For 8 oxygen vacancies in crystals that contain oxygen, the outward shift of the neighbours, maximum gap near the Fermi level and defect formation energy were calculated with PBEsol in VASP. The values are collected in the following table.

```
crystal    crystal structure                                                                               defect  mean outward shift of neighbours (Å)  max. gap near the Fermi level (eV)  defect formation energy (eV)
SiGeO4                  P2_1                                            O vacancy (site 3 of 4), cell of 23 atoms                                -0.305                                3.88                          5.07
MgZn5O6                   R3                                            O vacancy (site 4 of 4), cell of 23 atoms                                -0.204                                1.41                          3.91
Mg2GeO4               spinel                                                          O vacancy, cell of 27 atoms                                -0.160                                2.09                          4.62
MgZn3O4                   Pm                                            O vacancy (site 4 of 4), cell of 31 atoms                                -0.141                                2.04                          4.30
Mg3ZnO4                 Pmm2  O vacancy (site 2 of 4), +0.75% biaxial strain in the (010) plane, cell of 31 atoms                                -0.045                                1.59                          5.11
ZrSn3O8                 Immm                                            O vacancy (site 3 of 3), cell of 23 atoms                                -0.029                                1.09                          4.27
HfTiO4                  P2_1                                            O vacancy (site 1 of 4), cell of 23 atoms                                 0.032                                2.30                          5.75
Li2TaNbO6                 R3                                            O vacancy (site 2 of 2), cell of 39 atoms                                 0.053                                3.02                          6.35
```

A crystal with a larger maximum gap near the Fermi level usually also has a higher defect formation energy, with some exceptions. The trend does not hold for the O vacancy in SiGeO4 and the O vacancy in HfTiO4. Although the maximum gap near the Fermi level of the O vacancy in SiGeO4 is larger, at 3.88 eV compared with 2.30 eV, its defect formation energy is lower: 5.07 eV against 5.75 eV. The mean maximum gap near the Fermi level is 1.68 eV among the 3 crystals that contain zinc and 2.48 eV among the others. Among these crystals, the O vacancy in SiGeO4 has the largest maximum gap near the Fermi level, at 3.88 eV, and the O vacancy in ZrSn3O8 the smallest, at 1.09 eV. The defects are neutral, and their energies refer to atoms exchanged with the pure elements.